# Calculated maximum zone-centre phonon frequency without LO shift, minimum optical phonon frequency and volume per atom for crystals that contain vanadium

This table lists maximum zone-centre phonon frequency without LO shift, minimum optical phonon frequency and volume per atom for 7 crystals that contain vanadium, all calculated with PET-OMat-S in UPET.

\begin{tabular}{lrrr}
\hline
crystal & max. phonon at Γ, no LO shift (cm⁻¹) & min. optical phonon at Γ (cm⁻¹) & volume per atom (Å³) \\
\hline
LiVSe2 (R-3m) & 252.6 & 140.29 & 18.637 \\
KVSO2 (P4mm) & 511.3 & -233.93 & 17.502 \\
V3As (Pm-3n) & 269.5 & 148.33 & 13.235 \\
BaHfV2O7 (Imma) & 954.7 & -244.81 & 12.558 \\
LiV2AgO4 (P2/m) & 639.7 & 88.47 & 12.466 \\
TaVN (P3m1) & 556.3 & 131.15 & 12.175 \\
NbVN2 (Pmm2) & 654.5 & 264.27 & 9.918 \\
\hline
\end{tabular}

Volume per atom and maximum zone-centre phonon frequency without LO shift mostly pull in opposite directions in this table. One exception is BaHfV2O7 against TaVN: BaHfV2O7 has the larger volume per atom (12.558 Å³ versus 12.175 Å³), but its maximum zone-centre phonon frequency without LO shift is higher, 954.7 cm⁻¹ versus 556.3 cm⁻¹. The largest volume per atom in the table belongs to LiVSe2, at 18.637 Å³, and the smallest to NbVN2, at 9.918 Å³. BaHfV2O7 and LiV2AgO4 have nearly the same volume per atom, 12.558 Å³ and 12.466 Å³, but their maximum zone-centre phonon frequency without LO shift differs clearly: 954.7 cm⁻¹ against 639.7 cm⁻¹. Keep in mind what a negative entry means here. It is an imaginary phonon frequency, and it signals that the crystal is not stable in the form we computed.